Crystals of space group Cmmm: volume per atom, Debye temperature and longitudinal speed of sound

This brief covers 13 crystals of space group Cmmm. For each, it gives volume per atom, Debye temperature and longitudinal speed of sound. The values come from MACE-MPA-0 calculations run in MACE.

```
crystal     volume per atom (Å³)  elastic Debye temperature (K)  longitudinal speed of sound (km/s)
NaLaZr2O6                 13.939                         542.60                               7.007
Ba2CaNb3O9                13.898                         440.77                               6.440
Fe2Ni9Pd                  11.501                         467.71                               5.994
Ba3HfSn2O9                14.713                         463.65                               5.902
CoNi2Pd                   12.236                         444.73                               5.736
Hf3TiB4                   13.690                         430.88                               5.670
Hf3WO8                    12.712                         404.40                               5.669
CoNiCu2                   11.483                         408.69                               5.301
Ni3Ag                     12.639                         384.09                               5.172
GdCo4Ni                   13.915                         361.59                               5.128
Fe2NiPt                   12.909                         380.78                               5.120
LaCo3Ni2                  14.523                         322.34                               4.756
In3CoNi2                  17.574                         292.73                               4.235
```

No crystal here exceeds NaLaZr2O6 in Debye temperature, at 542.60 K. None falls below In3CoNi2, at 292.73 K. The trend is positive. A higher Debye temperature usually comes with a higher longitudinal speed of sound.

Ba3HfSn2O9 and Ba2CaNb3O9 form an exception. Ba3HfSn2O9 has a higher Debye temperature (463.65 K against 440.77 K). Its longitudinal speed of sound is lower all the same (5.902 km/s against 6.440 km/s). The 4 crystals that contain oxygen have a mean Debye temperature of 462.86 K. The others average 388.17 K.